With r2SCAN in VASP, the surface energy and work function were calculated for 11 films with (010) faces. The table collects the results.

```
crystal,crystal structure,film,surface energy (J/m²),work function (eV)
ScWO4(010),Cmmm,13.9 Å,0.78,4.320
TaWO4(010),Cmmm,3.5 Å,1.58,5.172
MgZn2CdO4(010),Amm2,3.9 Å,2.84,5.790
Rb2Pd3Se4(010),Fddd,11.1 Å,0.78,4.226
TiTaSi4(010),Amm2,3.5 Å,2.10,4.729
LaAs2(010),P2_1/c,6.8 Å,0.68,4.245
Cu5Pt(010),Cmmm,10.8 Å,1.79,4.490
Al2Ru(010),Fddd,6.0 Å,2.58,4.816
HfWO4(010),Cmmm,13.9 Å,0.97,3.241
HfPtSi(010),Pnma,5.9 Å,2.41,4.612
IrAs2(010),P2_1/c,9.1 Å,1.50,4.982
```

- At the top end of the surface energy range stands MgZn2CdO4(010) with 2.84 J/m². The bottom end is LaAs2(010) with 0.68 J/m².
- A larger work function usually goes with a higher surface energy in this table, with some exceptions.
- For TaWO4(010) and HfPtSi(010) the tendency is reversed: work function 5.172 eV against 4.612 eV, surface energy 1.58 J/m² against 2.41 J/m², so TaWO4(010) has the larger work function but the lower surface energy.